Calculated band gap and lattice parameter a for crystals of space group Pmc2_1 that contain iodine

Below are band gap and lattice parameter a of 6 crystals of space group Pmc2_1 that contain iodine. None of the values is measured. They were computed in VASP 6.6.1 with PBE+D3(BJ).

| crystal | band gap (eV) | a (Å) |
|---|---|---|
| BiSbSe2I2 | 1.38 | 4.158 |
| AuSbPI | 0.00 | 4.136 |
| BiSbS2I2 | 1.59 | 4.105 |
| Sb2SeSI2 | 1.30 | 4.081 |
| BiAsS2I2 | 1.41 | 3.988 |
| SbAsS2I2 | 1.28 | 3.941 |

The largest lattice parameter a belongs to BiSbSe2I2, at 4.158 Å. The smallest belongs to SbAsS2I2, at 3.941 Å. The band gap and the lattice parameter a show no clear relation in this table. Measured band gaps are usually larger than those from PBE+D3(BJ).